# Sheets that contain tellurium: calculated ionisation energy, band gap and electron affinity

In this example we computed the ionisation energy, band gap and electron affinity of 10 sheets that contain tellurium. Every calculation used LDA and was run in GPAW 26.7.0. The structures used here came from an earlier relaxation with r2SCAN+rVV10.

```
crystal,form,ionisation energy (eV),band gap (eV),electron affinity (eV)
W2Te3S,single layer,5.06,1.10,4.0
WMoTe4,3 layers,5.09,1.04,4.0
WTe2,3 layers,4.94,1.00,3.9
PbPTe3,2 layers,5.33,0.93,4.4
GeSnBi4Te8,single layer,4.96,0.68,4.3
SnTe,2 layers,4.29,0.50,3.8
GeSnSb4Te8,2 layers,4.70,0.44,4.3
SnBiSbTe4,2 layers,5.07,0.42,4.6
ScInTe3,2 layers,5.33,0.42,4.9
Sb4Te3Se3,2 layers,5.01,0.23,4.8
```

The electron affinity and the band gap tended to move in opposite directions. Crystals whose electron affinity was larger mostly had a band gap that was smaller. The trend did not hold for every pair. W2Te3S had the larger electron affinity (4.0 eV against 3.8 eV), yet its band gap (1.10 eV) was larger than that of SnTe (0.50 eV). Averaged over the 3 crystals that contain tungsten, the band gap was 1.05 eV. Averaged over the others, it was 0.52 eV.